Calculated mean nearest-neighbour distance and density of crystals of space group Pm

Mean nearest-neighbour distance and density, calculated with LDA in VASP, for 8 crystals of space group Pm. Values are below. Mean atomic mass here is a formula value, not an output of the runs.

| crystal | mean atomic mass (u) | mean nearest-neighbour distance (Å) | density (g/cm³) |
|---|---|---|---|
| Mg3Cd5O8 | 47.68 | 2.05 | 5.61 |
| Hg4Te2SeS | 146.07 | 2.62 | 8.09 |
| SiGe | 50.36 | 2.37 | 3.96 |
| Li2TeH2O | 26.58 | 1.57 | 3.57 |
| Mn2Fe5CoB4 | 40.94 | 2.08 | 8.24 |
| HfWO5 | 63.19 | 1.89 | 8.44 |
| Al2InBSb4 | 83.33 | 2.48 | 5.17 |
| Si5SnN8 | 26.51 | 1.75 | 3.93 |

Mean atomic mass and mean nearest-neighbour distance tend to rise together here. There are exceptions. Not all pairs follow. For HfWO5, mean atomic mass is 63.19 u and mean nearest-neighbour distance is 1.89 Å. For Mn2Fe5CoB4, mean atomic mass is 40.94 u and mean nearest-neighbour distance is 2.08 Å. So the higher mean atomic mass comes with the smaller mean nearest-neighbour distance here.